This table holds calculated minimum direct gap, maximum zone-centre phonon frequency without LO shift and lattice parameter a for 7 crystals of space group P4/mmm. The method was PBE+D3(BJ), run in Quantum ESPRESSO.

| crystal | minimum direct gap (eV) | max. phonon at Γ, no LO shift (cm⁻¹) | a (Å) |
|---|---|---|---|
| Li5PH2 | 0.73 | 923.2 | 3.86 |
| Na5PH2 | 0.50 | 759.3 | 4.59 |
| K5PH2 | 0.62 | 702.6 | 5.26 |
| Rb5PH2 | 0.44 | 644.6 | 5.58 |
| Na4SrS2F2 | 1.81 | 320.3 | 4.24 |
| Na4SrSe2F2 | 1.55 | 281.8 | 4.35 |
| Na4SrTe2F2 | 0.84 | 249.1 | 4.56 |

Crystals with a larger minimum direct gap mostly have a smaller lattice parameter a. Check Na4SrSe2F2 and Li5PH2 for yourself. Na4SrSe2F2 has the larger minimum direct gap (1.55 eV, against 0.73 eV for Li5PH2), yet its lattice parameter a (4.35 Å) is larger than that of Li5PH2 (3.86 Å). In minimum direct gap, Na4SrS2F2 leads the table with 1.81 eV. Rb5PH2 comes last with 0.44 eV. Going down a group changes one element in Na4SrS2F2 1.81 eV, Na4SrSe2F2 1.55 eV, Na4SrTe2F2 0.84 eV. The minimum direct gap decreases at each step.